Densities of states near the Fermi level across crystals of space group R-3m

We calculate the densities of states near the Fermi level of 8 crystals of space group R-3m with PBE in Elk 10.4.9 and collect the values in the table below. The mean atomic mass is not a result of the calculations but follows from the formula.

```
crystal   DOS within 0.2 eV of the Fermi level (states/eV per atom)  mean atomic mass (u)
Ta5Al2C3                                                       0.20                  99.5
LiAu                                                           0.30                 102.0
Hf3N2                                                          0.31                 112.7
ZrHf4N5                                                        0.31                  87.5
AlCu                                                           0.32                  45.3
LiAg                                                           0.33                  57.4
LiCu                                                           0.34                  35.2
AlRh                                                           0.74                  64.9
```

Ta5Al2C3 shows the lowest density of states near the Fermi level, 0.20 states/eV per atom, and AlRh the highest, 0.74 states/eV per atom. In most pairs of crystals, the one with the higher density of states near the Fermi level has the lower mean atomic mass. Hf3N2 breaks the pattern relative to Ta5Al2C3. Its density of states near the Fermi level is higher (0.31 states/eV per atom against 0.20 states/eV per atom), and still its mean atomic mass is higher (112.7 u against 99.5 u). AlRh and AlCu also break the tendency: AlRh has the higher density of states near the Fermi level (0.74 states/eV per atom against 0.32 states/eV per atom), yet its mean atomic mass is higher than that of AlCu (64.9 u against 45.3 u). Along LiCu 0.34 states/eV per atom, LiAg 0.33 states/eV per atom, LiAu 0.30 states/eV per atom, one element descends its group and the density of states near the Fermi level falls step by step.